The following table gives calculated values of maximum atomic spin moment and gap between filled and empty levels for 6 point defects in crystals that contain hafnium. All values were obtained with vdW-DF in SIESTA. These calculations start from structures that had already been relaxed with PBEsol.

```
crystal    crystal structure                                      defect  max. spin moment of an atom (μB)  gap between filled and empty levels (eV)
HfTiO4                Pmc2_1                  Sc-doped, cell of 24 atoms                             0.197                                     0.000
ZrHf2SnO8               Pmmm  Hf vacancy (site 2 of 2), cell of 23 atoms                             0.717                                     0.000
HfTi3O8                   Cm                  Bi-doped, cell of 36 atoms                             0.166                                     0.116
ZrHf3O8                 Pmm2                                     6.25% N                             0.620                                     0.346
Hf2SiGeO8              I-4m2                                     3.12% N                             0.805                                     0.988
HfSi3O8                 C2/m                                     6.25% N                             0.835                                     1.369
```

Crystals with a larger gap between filled and empty levels tend, on the whole, to have a larger maximum atomic spin moment as well. Bi-doped HfTi3O8 departs from this tendency. Its gap between filled and empty levels is larger than that of the Hf vacancy in ZrHf2SnO8 (0.116 eV against 0.000 eV), yet its maximum atomic spin moment is smaller (0.166 μB against 0.717 μB).